Calculated longitudinal speed of sound, Poisson's ratio and volume per atom across elemental crystals

Below are 15 elemental crystals. For each one the table gives the longitudinal speed of sound, Poisson's ratio and volume per atom, as calculated with r2SCAN in GPAW.

| crystal | structure | longitudinal speed of sound (km/s) | Poisson's ratio | volume per atom (Å³) |
|---|---|---|---|---|
| Al | fcc | 7.366 | 0.292 | 15.939 |
| C | Ia-3 | 17.708 | 0.037 | 5.580 |
| Ta | bcc | 4.182 | 0.351 | 18.170 |
| C | R-3 | 17.183 | 0.042 | 5.608 |
| Zr | P6/mmm | 5.021 | 0.279 | 23.071 |
| Te | P3_121 | 2.366 | 0.218 | 36.015 |
| Ru | hcp | 6.986 | 0.246 | 13.572 |
| Tl | bcc | 1.875 | 0.422 | 29.721 |
| C | P6_3/mmc | 18.367 | 0.066 | 5.656 |
| Ge | Pm-3m | 4.391 | 0.331 | 19.111 |
| C | P4_32_12 | 17.545 | 0.062 | 5.593 |
| Si | I4/mmm | 8.437 | 0.260 | 21.346 |
| C | I4/mmm | 17.376 | 0.109 | 5.941 |
| Si | Ia-3 | 8.748 | 0.176 | 18.426 |
| Ag | hcp | 3.744 | 0.367 | 17.386 |

Crystals with a larger volume per atom tend to have a lower longitudinal speed of sound, though there are exceptions. Exceptions exist. For Si (I4/mmm), the volume per atom is 21.346 Å³ and the longitudinal speed of sound 8.437 km/s, for Ag they are 17.386 Å³ and 3.744 km/s, so the volume per atom of Si (I4/mmm) is larger while its longitudinal speed of sound is higher. Of the crystals listed, 5 contain carbon. Their mean volume per atom is 5.676 Å³, while the others have a mean of 21.276 Å³. The largest volume per atom in the table belongs to Te (36.015 Å³). The smallest volume per atom belongs to C (Ia-3) (5.580 Å³).